The table holds calculated minimum direct gap, density, formation energy and mean nearest-neighbour distance. It covers 8 crystals of three elements. The calculations used rev-vdW-DF2 in VASP 6.6.1.

\begin{tabular}{lrrrrr}
\hline
crystal & structure & minimum direct gap (eV) & density (g/cm³) & formation energy (eV/atom) & mean nearest-neighbour distance (Å) \\
\hline
SnPbO2 & Pma2 & 1.86 & 7.91 & -1.3388 & 2.1692 \\
Hf2TiS6 & P-31m & 0.99 & 5.26 & -1.6307 & 2.4688 \\
SnPbBr4 & C2/m & 2.12 & 5.12 & -1.0718 & 3.0217 \\
InB2N3 & P6\_3/mcm & 2.32 & 4.05 & -0.5726 & 1.5663 \\
TiSi3C4 & P3m1 & 1.31 & 3.37 & -0.1917 & 1.9114 \\
CuC2N3 & Cmcm & 2.36 & 2.67 & 0.2800 & 1.2982 \\
MgZnCl4 & P-4m2 & 3.98 & 2.57 & -1.6103 & 2.3247 \\
Al2NCl & Pmn2\_1 & 1.00 & 2.53 & -0.9620 & 2.0989 \\
\hline
\end{tabular}

SnPbBr4 has the largest mean nearest-neighbour distance in the table, 3.0217 Å. CuC2N3 has the smallest mean nearest-neighbour distance, 1.2982 Å. There is a negative tendency. Where the mean nearest-neighbour distance is larger, the formation energy is mostly lower. Not every pair fits. For SnPbBr4 the mean nearest-neighbour distance is 3.0217 Å and the formation energy is -1.0718 eV/atom. For MgZnCl4 they are 2.3247 Å and -1.6103 eV/atom. The formation energy of SnPbBr4 is higher, although its mean nearest-neighbour distance is larger.